Band gap on the k-point mesh and maximum atomic spin moment of crystals of space group R-3

For 16 crystals of space group R-3, the table gives the band gap on the k-point mesh and maximum atomic spin moment. These values come from calculations with PBE+U, carried out in VASP. A gap below 0.1 eV counts as zero.

```
crystal,gap on the k-point mesh (eV),max. spin moment of an atom (μB)
LiMn8O13,0.0,4.03
BaHf2Ni2O8,1.6,2.17
La2GaCoO6,1.9,0.00
GdCu3S3,1.1,6.87
GdAg3Br6,2.4,6.86
BaMn6CoO12,0.0,3.97
NaCa3V4O12,1.2,1.00
BaV2Mn2O8,2.7,4.57
TiMnO3,2.6,4.61
KNbV2O8,2.6,0.00
Sr4VRe2O12,0.0,1.72
BaCo2Bi2O8,0.0,2.66
EuPt5Bi,0.0,6.69
EuTiB2O6,0.7,6.71
V6ReO12,0.1,1.87
MnCoO3,1.1,3.07
```

The maximum atomic spin moment and the band gap on the k-point mesh do not appear to be connected in any evident way here. GdCu3S3 and GdAg3Br6 have nearly the same maximum atomic spin moment, 6.87 μB and 6.86 μB, yet their band gaps on the k-point mesh differ clearly: 1.1 eV against 2.4 eV. These results say nothing about whether every crystal here can be made, and some of them exist only on paper.